Below are the calculated minimum direct gaps of 8 crystals that contain oxygen. The calculations used B3LYP+D3(BJ)-ATM as implemented in the unnamed plane-wave code. The crystal structures used here had been relaxed beforehand with PBEsol. The mean atomic mass depends only on the formula of a crystal and is therefore not part of the calculated results.

| crystal | structure | mean atomic mass (u) | minimum direct gap (eV) |
|---|---|---|---|
| Ba2TaBiO6 | R-3 | 76.06 | 4.1 |
| HfTiO4 | C2/m | 48.39 | 5.4 |
| ScInCu2O4 | C2/m | 43.86 | 3.1 |
| Zr4TiO10 | R-3m | 38.18 | 4.0 |
| Ti2SnO6 | C2 | 34.49 | 5.6 |
| YAlO3 | Imma | 32.78 | 6.5 |
| YAlO3 | R-3c | 32.78 | 7.2 |
| YAlO3 | cubic perovskite | 32.78 | 5.5 |

Crystals with a higher mean atomic mass tend to have a smaller minimum direct gap, though not in every case. The comparison of Ba2TaBiO6 with ScInCu2O4 runs against the tendency: the mean atomic mass of Ba2TaBiO6 is higher (76.06 u against 43.86 u), whereas its minimum direct gap is larger (4.1 eV against 3.1 eV). Averaged over the 3 crystals that contain yttrium, the minimum direct gap is 6.4 eV, while the remaining crystals average 4.4 eV.